For 9 crystals that contain lutetium, the table shows the band gap and volume per atom. These were obtained from optB88-vdW calculations in CP2K.

| crystal | structure | band gap (eV) | volume per atom (Å³) |
|---|---|---|---|
| LuTaO4 | P-4m2 | 2.2 | 11.222 |
| LuScAs2O8 | I-4m2 | 3.5 | 12.368 |
| LuC2 | I4/mmm | 0.0 | 12.713 |
| LaLuN2 | P4/mmm | 0.0 | 16.318 |
| LuOs2Si2 | I4/mmm | 0.0 | 16.463 |
| LuF3 | ReO3 type | 6.2 | 19.742 |
| LuPtSb | half-Heusler | 0.0 | 23.590 |
| LuBi | rock salt | 0.0 | 30.391 |
| CsLuCdTe3 | Cmcm | 1.5 | 37.268 |

In this table, the volume per atom and the band gap show no clear relation. At the top of the range in volume per atom stands CsLuCdTe3, with 37.268 Å³. At the bottom stands LuTaO4, with 11.222 Å³.